The lattice parameter c and mean nearest-neighbour distance shown here for 6 crystals of space group I4/mcm come from N12 calculations run in VASP.

```
crystal   c (Å)  mean nearest-neighbour distance (Å)
In2Ir    5.6662                                 2.78
In2Co    5.5748                                 2.66
In2Rh    5.7310                                 2.76
SrSnO3   8.2051                                 2.15
SrTiO3   7.7851                                 2.08
In2Pt    5.5018                                 2.81
```

In most cases, the crystals with a larger lattice parameter c show a smaller mean nearest-neighbour distance. In2Ir and In2Co go against the trend. With 5.6662 Å against 5.5748 Å, In2Ir has the larger lattice parameter c, yet its mean nearest-neighbour distance of 2.78 Å is larger than the 2.66 Å of In2Co. Here the mean nearest-neighbour distance rises steadily as one element moves down its group: In2Co 2.66 Å, In2Rh 2.76 Å, In2Ir 2.78 Å.